# Results for films that contain indium: mean nearest-neighbour distance and surface energy

The table below lists the mean nearest-neighbour distance and surface energy of 9 films that contain indium. All values were calculated with PET-OMAD-S+D3(BJ) in UPET 0.3.1.

| crystal | crystal structure | film | mean nearest-neighbour distance (Å) | surface energy (J/m²) |
|---|---|---|---|---|
| Al2InSb3(11-20) | P3m1 | 6.6 Å | 2.668 | 0.8 |
| AlGaInAs3(010) | Imm2 | 8.2 Å | 2.467 | 0.9 |
| CuInS2(110) | I-42d | 9.7 Å | 2.280 | 0.8 |
| Sc2AlInN4(11-20) | P3m1 | 5.2 Å | 1.969 | 2.0 |
| YSc2In2N5(010) | Imm2 | 7.0 Å | 2.244 | 1.5 |
| In3SbAsP(010) | Imm2 | 8.9 Å | 2.600 | 0.7 |
| Al4InP5(11-20) | R3m | 3.9 Å | 2.317 | 1.0 |
| AlInO3(10-10) | P6_3/mmc | 11.3 Å | 1.907 | 1.5 |
| Al3In2As4P(010) | Imm2 | 6.2 Å | 2.464 | 1.0 |

The highest surface energy in the table belongs to Sc2AlInN4(11-20), with 2.0 J/m². The lowest surface energy is that of In3SbAsP(010), with 0.7 J/m². Crystals with a higher surface energy generally have a smaller mean nearest-neighbour distance, although the relation is not strict. One deviation concerns Al3In2As4P(010) and CuInS2(110). The surface energy is higher for Al3In2As4P(010), at 1.0 J/m² against 0.8 J/m², but the mean nearest-neighbour distance of Al3In2As4P(010), 2.464 Å, is larger than that of CuInS2(110), 2.280 Å. A comparison of averages gives a mean surface energy of 0.9 J/m² for the 3 crystals that contain arsenic, against 1.3 J/m² for all other entries.